Using VASP and r2SCAN, the maximum shift of a host atom, maximum gap near the Fermi level, outward shift of the neighbours and defect formation energy were calculated for 9 point defects in crystals that contain nitrogen, as listed in the table below.

| crystal | crystal structure | defect | max. shift of a host atom (Å) | max. gap near the Fermi level (eV) | mean outward shift of neighbours (Å) | defect formation energy (eV) |
|---|---|---|---|---|---|---|
| Y2InN3 | P-3m1 | Y-on-In antisite, cell of 24 atoms | 0.040 | 1.42 | 0.01 | −3.84 |
| H4NF | P6_3mc | F vacancy, cell of 35 atoms | 0.043 | 5.15 | 0.04 | 6.09 |
| SiGe4SnN8 | C2/m | Si-on-Ge antisite (6-fold site), cell of 28 atoms | 0.072 | 1.94 | −0.06 | −2.26 |
| Sc2AlInN4 | Pmm2 | Al-on-In antisite, cell of 32 atoms | 0.144 | 1.62 | −0.12 | −2.99 |
| Sn3N4 | Fd-3m | Sn vacancy (4-fold site), cell of 27 atoms | 0.144 | 0.39 | 0.14 | 8.14 |
| YSc2AlN4 | C2/m | Y-on-Al antisite, cell of 32 atoms | 0.156 | 0.66 | 0.14 | −1.39 |
| Al2GaInN4 | I-4 | In-on-Ga antisite, cell of 40 atoms | 0.158 | 2.50 | 0.16 | 1.21 |
| ScInN2 | R-3m | Sc vacancy, cell of 27 atoms | 0.167 | 2.69 | 0.17 | 9.58 |
| AlBN2 | R3m | Al-on-B antisite, cell of 28 atoms | 0.204 | 3.73 | 0.20 | −1.57 |

The outward shift of the neighbours ranges from −0.12 Å for the Al-on-In antisite in Sc2AlInN4 up to 0.20 Å for the Al-on-B antisite in AlBN2. As a rule, the maximum shift of a host atom and the outward shift of the neighbours go up together here, though not in every case. It does not hold for the Al-on-In antisite in Sc2AlInN4 and the F vacancy in H4NF. Here the crystal with the larger maximum shift of a host atom, the Al-on-In antisite in Sc2AlInN4 (0.144 Å against 0.043 Å), is also the one whose outward shift of the neighbours is smaller (−0.12 Å against 0.04 Å). Each defect is neutral, and its energy is taken relative to the pure elements, with which atoms are exchanged.